### Calculated work function and mean nearest-neighbour distance for films with (010) faces

The table below lists the work function and mean nearest-neighbour distance of 10 films with (010) faces, calculated with LDA in GPAW 26.7.0.

<table>
<tr><th>crystal</th><th>crystal structure</th><th>film</th><th>work function (eV)</th><th>mean nearest-neighbour distance (Å)</th></tr>
<tr><td>Na3Pb2(010)</td><td>Cmmm</td><td>7.9 Å</td><td>3.3</td><td>3.23</td></tr>
<tr><td>CaHfPt2(010)</td><td>Amm2</td><td>10.1 Å</td><td>3.7</td><td>2.69</td></tr>
<tr><td>ZrTiSi2(010)</td><td>Pmc2_1</td><td>10.2 Å</td><td>4.0</td><td>2.49</td></tr>
<tr><td>TiTaGe2(010)</td><td>Amm2</td><td>7.5 Å</td><td>4.0</td><td>2.60</td></tr>
<tr><td>TiSi(010)</td><td>Pnma</td><td>7.2 Å</td><td>4.2</td><td>2.42</td></tr>
<tr><td>TaSiGe(010)</td><td>Fdd2</td><td>8.7 Å</td><td>4.6</td><td>2.57</td></tr>
<tr><td>TiSi2(010)</td><td>Fddd</td><td>10.2 Å</td><td>4.8</td><td>2.49</td></tr>
<tr><td>TaNbN2(010)</td><td>Imm2</td><td>5.7 Å</td><td>4.9</td><td>2.05</td></tr>
<tr><td>NiPdSi2(010)</td><td>Pmn2_1</td><td>5.3 Å</td><td>5.1</td><td>2.31</td></tr>
<tr><td>Nb2S5(010)</td><td>Pmmn</td><td>7.5 Å</td><td>5.7</td><td>2.26</td></tr>
</table>

The largest work function in the table is found for Nb2S5(010) (5.7 eV), and the smallest work function for Na3Pb2(010) (3.3 eV). A larger work function mostly goes together with a smaller mean nearest-neighbour distance in this table. An exception is found for TaSiGe(010) and ZrTiSi2(010): TaSiGe(010) has the larger work function of the two (4.6 eV against 4.0 eV), yet its mean nearest-neighbour distance is larger (2.57 Å against 2.49 Å).